Using GPAW at the PBE level, the density, formation energy and mean nearest-neighbour distance were obtained for 8 crystals of space group C222. They are listed below. The mean atomic mass is fixed by the formula and is not an output of the calculations.

```
crystal,density (g/cm³),mean atomic mass (u),formation energy (eV/atom),mean nearest-neighbour distance (Å)
Hf3NbSi8,7.45,71.1,-0.5182,2.61
W2MoGe6,10.76,99.9,0.0565,2.66
Hf3VSi8,7.27,67.6,-0.4603,2.58
Zr2HfNbS8,4.33,59.2,-1.2894,2.50
Hf3TaSi8,8.23,78.4,-0.4971,2.61
TaNb2Ge6,9.03,89.2,-0.3200,2.68
ZrV2Si6,4.71,40.2,-0.4449,2.53
ZrTi2MoSi8,4.80,42.3,-0.5159,2.55
```

On the whole, the mean nearest-neighbour distance is larger where the density is higher. W2MoGe6 and TaNb2Ge6 go against this: W2MoGe6 has the higher density (10.76 g/cm³ against 9.03 g/cm³), yet its mean nearest-neighbour distance is smaller (2.66 Å against 2.68 Å). At 2.68 Å, the mean nearest-neighbour distance of TaNb2Ge6 is the largest in the table. That of Zr2HfNbS8, 2.50 Å, is the smallest.